This entry gives the calculated density and volume per atom for 15 crystals that contain silicon, obtained with PBEsol in VASP 6.6.1.

| crystal | density (g/cm³) | volume per atom (Å³) |
|---|---|---|
| MgSiO3 (Pnma) | 4.1 | 8.19 |
| SiSn (I2_12_12_1) | 4.6 | 26.59 |
| LaSi2 (P4_132) | 5.0 | 21.55 |
| Ti3VSi3Ge (Pm) | 5.1 | 14.37 |
| NbMoSi4 (P4/mmm) | 6.0 | 13.85 |
| ZrSiGe (F222) | 6.3 | 16.91 |
| HfSi2Ge2Sn3O16 (C2) | 6.8 | 10.05 |
| TiNi5Si2B (Amm2) | 7.1 | 10.63 |
| Co3NiSi3Ge (Amm2) | 7.2 | 11.38 |
| W2SiGeO8 (Pmmm) | 8.2 | 10.10 |
| ZnFe2Co4Si (P4/mmm) | 8.4 | 10.84 |
| CoNi4Pt3Si8 (Cm) | 8.9 | 12.94 |
| Fe2Co4AgSi (R-3m) | 8.9 | 11.30 |
| NiIrSi (half-Heusler) | 11.2 | 13.79 |
| Fe2Ni2Ir5Si (P4/mmm) | 16.3 | 12.38 |

The volume per atom ranges from 8.19 Å³ for MgSiO3 to 26.59 Å³ for SiSn. In these crystals, the density does not follow the volume per atom in any clear way. Density follows from two quantities: the mean atomic mass and the volume per atom. Dividing the first, in u, by the second, in Å³, and multiplying by 1.6605 yields g/cm³. The 3 crystals that contain oxygen have a mean volume per atom of 9.45 Å³, the others a mean of 14.71 Å³. A similar volume per atom does not mean a similar density: NbMoSi4 has 13.85 Å³ and 6.0 g/cm³, NiIrSi has 13.79 Å³ and 11.2 g/cm³.

These calculations say nothing about whether every crystal listed here can be made, and some are known only on paper.